### A comparison of minimum direct gap and ionisation energy across films with (110) faces

The table below collects the minimum direct gap and ionisation energy of 15 films with (110) faces, all of which were calculated with SCAN in VASP. Before these calculations were carried out, the crystal structures had been relaxed with a different method, r2SCAN.

| crystal | crystal structure | film | minimum direct gap (eV) | ionisation energy (eV) |
|---|---|---|---|---|
| YN(110) | rock salt | 10.3 Å | 1.0 | 2.97 |
| BaSe(110) | rock salt | 11.6 Å | 1.9 | 3.91 |
| Mg2C(110) | antifluorite | 15.3 Å | 0.9 | 4.11 |
| ZrCoBi(110) | half-Heusler | 8.8 Å | 0.4 | 4.20 |
| SrS(110) | rock salt | 12.7 Å | 2.7 | 4.29 |
| TlCuSe2(110) | I-42d | 8.3 Å | 0.3 | 5.06 |
| SiC(110) | zinc blende | 6.2 Å, H-capped | 2.9 | 5.35 |
| HgSe(110) | zinc blende | 4.3 Å | 1.2 | 5.52 |
| TlI(110) | CsCl type | 14.9 Å | 2.3 | 5.78 |
| InAgSe2(110) | I-42d | 4.3 Å | 2.3 | 6.13 |
| CdS(110) | zinc blende | 6.2 Å | 2.1 | 6.13 |
| AgGaS2(110) | I-42d | 6.1 Å | 2.3 | 6.19 |
| TiO2(110) | rutile | 6.5 Å | 2.7 | 7.87 |
| ScAsO4(110) | I4_1/amd | 4.8 Å | 3.9 | 8.24 |
| SiGeO4(110) | C222_1 | 15.0 Å | 5.0 | 8.64 |

There is a general tendency for the minimum direct gap to increase along with the ionisation energy: a higher ionisation energy usually goes together with a larger minimum direct gap. An exception can be seen in CdS(110) compared with SrS(110), since CdS(110) has a higher ionisation energy (6.13 eV as opposed to 4.29 eV) but a smaller minimum direct gap (2.1 eV as opposed to 2.7 eV).